The values below are calculated with r2SCAN+rVV10 in the unnamed code and cover the volume per atom and density of 10 crystals that contain titanium. The mean atomic mass follows from the formula alone and is not a result of the calculations.

| crystal | structure | volume per atom (Å³) | density (g/cm³) | mean atomic mass (u) |
|---|---|---|---|---|
| TiTe2 | CdI2 type | 27.3 | 6.15 | 101 |
| TiSe2 | CdI2 type | 22.0 | 5.17 | 69 |
| Ti3Al | P-6m2 | 16.9 | 4.19 | 43 |
| Ti3Al | Fm-3m | 16.5 | 4.30 | 43 |
| TiAl | WC type | 16.4 | 3.79 | 37 |
| TiAl | CsCl type | 15.9 | 3.92 | 37 |
| TiAl3 | I4/mmm | 15.6 | 3.43 | 32 |
| TiSi2 | Cmcm | 14.1 | 4.09 | 35 |
| BaTiO3 | cubic perovskite | 12.6 | 6.13 | 47 |
| TiC | rock salt | 10.1 | 4.93 | 30 |

Crystals with a higher mean atomic mass tend to have a larger volume per atom as well, although the trend is not strict. The tendency does not hold for BaTiO3 and TiAl (WC type). With a mean atomic mass of 47 u, BaTiO3 exceeds TiAl (WC type) (37 u) in this respect, but its volume per atom of 12.6 Å³ is smaller than that of TiAl (WC type), which is 16.4 Å³.